What follows is a table of 11 crystals that contain aluminium. The maximum zone-centre phonon frequency without LO shift and shear modulus in it were calculated at the MACE-MPA-0 level with MACE 0.3.16.

| crystal | structure | max. phonon at Γ, no LO shift (cm⁻¹) | shear modulus (GPa) |
|---|---|---|---|
| Al5Ni2IrRu2 | P4mm | 373 | 104.66 |
| Ga3AlN4 | P3m1 | 744 | 102.37 |
| Al2CoCu | Cmme | 471 | 81.86 |
| Y2Al3GaN6 | Cm | 714 | 57.60 |
| Al2NiCuRu | I4mm | 334 | 57.48 |
| AlNi6Sn2 | P-62m | 347 | 45.55 |
| AlGa4InP6 | R3 | 406 | 40.36 |
| ZrAlSiC | P4/mmm | 439 | 35.27 |
| AlSb | wurtzite | 278 | 24.27 |
| LiLu4AlTe8 | F-43m | 297 | 13.02 |
| AlGaAu | P4mm | 297 | 10.78 |

In this set, Al5Ni2IrRu2 has the highest shear modulus, 104.66 GPa, and AlGaAu the lowest, 10.78 GPa. As a rough rule, crystals with a higher shear modulus here also tend to have a higher maximum zone-centre phonon frequency without LO shift, though not in every case. For Al5Ni2IrRu2 and Y2Al3GaN6, the shear modulus is 104.66 GPa and 57.60 GPa, and the maximum zone-centre phonon frequency without LO shift is 373 cm⁻¹ and 714 cm⁻¹. Here the crystal with the higher shear modulus has the lower maximum zone-centre phonon frequency without LO shift, against the tendency. Y2Al3GaN6 and Al2NiCuRu have nearly the same shear modulus (57.60 GPa and 57.48 GPa), but their maximum zone-centre phonon frequency without LO shift differs clearly: 714 cm⁻¹ against 334 cm⁻¹.